Table of band gaps: crystals that contain lithium

We ran r2SCAN calculations in GPAW for 18 crystals that contain lithium, and the table shows the resulting band gaps. The structures used here were relaxed beforehand with PBEsol. Unlike the other columns, the mean atomic mass is worked out from the formula alone.

```
crystal,structure,band gap (eV),mean atomic mass (u)
LiTaO3,R3c,4.242,47.2
Li2TaNbO6,R3,3.970,38.4
Li2TiMoO6,R3,3.506,25.4
LiCdF3,cubic perovskite,3.139,35.3
Li2TiO3,Immm,2.587,18.3
LiTaNbAgO6,R3,2.385,48.5
LiCuBr2,Pmn2_1,1.901,57.6
Li2Co3SbO8,R-3m,1.609,31.5
LiSbS3,R3c,0.770,45.0
Li2AgSb,F-43m,0.763,60.9
LiZnN,P2_1/c,0.632,28.8
Rb2Li2AsBr,R3m,0.544,56.6
LiAlSi,half-Heusler,0.309,20.7
LiVTe2,R-3m,0.000,78.3
CaLi,CsCl type,0.000,23.5
Li2GaAu,F-43m,0.000,70.1
Li3Ga2,R-3m,0.000,32.1
LiZn2Ni,Heusler,0.000,49.1
```

The mean band gap is 3.532 eV for the 3 crystals that contain tantalum and 1.051 eV for all the others. Knowing the band gap of a crystal here tells you little about its mean atomic mass.